Gap between filled and empty levels and maximum atomic spin moment of point defects in crystals that contain nitrogen

The table covers 16 point defects in crystals that contain nitrogen. Its columns give the gap between filled and empty levels and maximum atomic spin moment, as calculated with PBEsol in VASP 6.6.1.

| crystal | crystal structure | defect | gap between filled and empty levels (eV) | max. spin moment of an atom (μB) |
|---|---|---|---|---|
| Al2GaInN4 | P-42m | N interstitial, cell of 33 atoms | 0.6 | 0.306 |
| Sr6GaN5 | P6_3/mcm | Sr vacancy, cell of 23 atoms | 0.0 | 0.309 |
| Mg2SiSnN4 | I-4 | Sn vacancy, cell of 31 atoms | 0.2 | 0.524 |
| BN | Cmc2_1 | N vacancy, +1% biaxial strain in the (11-20) plane, cell of 31 atoms | 0.2 | 0.327 |
| Si3Ge3N8 | C2 | Ge vacancy (site 2 of 2), cell of 27 atoms | 0.0 | 0.459 |
| YAl2InN4 | P-42m | 12.5% C | 0.7 | 0.356 |
| GaAlN2 | Cm | Ga vacancy, −1% biaxial strain in the (11-20) plane, cell of 31 atoms | 0.3 | 0.423 |
| ScN | zinc blende | 12.5% Mg | 0.0 | 0.107 |
| Si2GeN4 | Pm | S-doped, cell of 28 atoms | 0.3 | 0.136 |
| Si3N4 | I-43d | B-doped, cell of 28 atoms | 0.0 | 0.073 |
| MgGa2GeN4 | I-4 | Zn-doped, cell of 40 atoms | 0.0 | 0.108 |
| Al2GaN3 | Cmc2_1 | N vacancy (site 3 of 3), cell of 47 atoms | 0.4 | 0.046 |
| Sc5Al2N7 | I-4m2 | 7.14% C | 0.4 | 0.344 |
| YAlIn2N4 | Pm | Cd-doped, cell of 32 atoms | 0.0 | 0.133 |
| Si5GeN8 | I-4 | 20% Al | 0.0 | 0.099 |
| GaAl3N4 | P3m1 | Al vacancy (site 1 of 3), +3% biaxial strain in the (0001) plane, cell of 31 atoms | 0.0 | 0.399 |

The maximum atomic spin moment of the Sn vacancy in Mg2SiSnN4 is 0.524 μB. This is the largest value in the table. The maximum atomic spin moment of the N vacancy in Al2GaN3 is the smallest, at 0.046 μB. No clear link between the maximum atomic spin moment and the gap between filled and empty levels appears in these data.